Calculated formation energy, effective electron mass and density of crystals that contain magnesium

For 8 crystals that contain magnesium, we worked out the formation energy, effective electron mass and density. The method was PBE, and the program was VASP 6.6.1. The table shows the values.

| crystal | formation energy (eV/atom) | electron mass (mₑ) | density (g/cm³) |
|---|---|---|---|
| MgZn4Se5 (R3m) | −0.809 | 0.105 | 4.7 |
| Mg2ZnO3 (C2/m) | −2.255 | 0.289 | 4.6 |
| Mg2ZnCdO4 (P3m1) | −1.912 | 0.247 | 4.5 |
| BaSrMg4Sb4 (P-3m1) | −0.764 | 0.344 | 4.2 |
| MgCdTeS (R3m) | −0.810 | 0.145 | 4.2 |
| Mg2As2O7 (C2/m) | −1.852 | 0.396 | 3.8 |
| MgCdC2S6 (R-3) | −0.158 | 0.507 | 3.0 |
| Mg6ZnS7 (R-3m) | −1.294 | 0.410 | 2.9 |

Of all the crystals, MgZn4Se5 has the highest density (4.7 g/cm³). Mg6ZnS7 has the lowest density (2.9 g/cm³). In most cases, a larger effective electron mass goes with a lower density. There may be exceptions. Compare Mg2ZnO3 with MgCdTeS. The effective electron mass is larger for Mg2ZnO3 (0.289 mₑ) than for MgCdTeS (0.145 mₑ). But the density of Mg2ZnO3 (4.6 g/cm³) is higher than that of MgCdTeS (4.2 g/cm³). 3 crystals in the table contain sulfur. Their mean density is 3.4 g/cm³. The other crystals have a mean density of 4.4 g/cm³. Calculations of this kind do not tell us if each crystal can be made. Some of these crystals are only known on paper.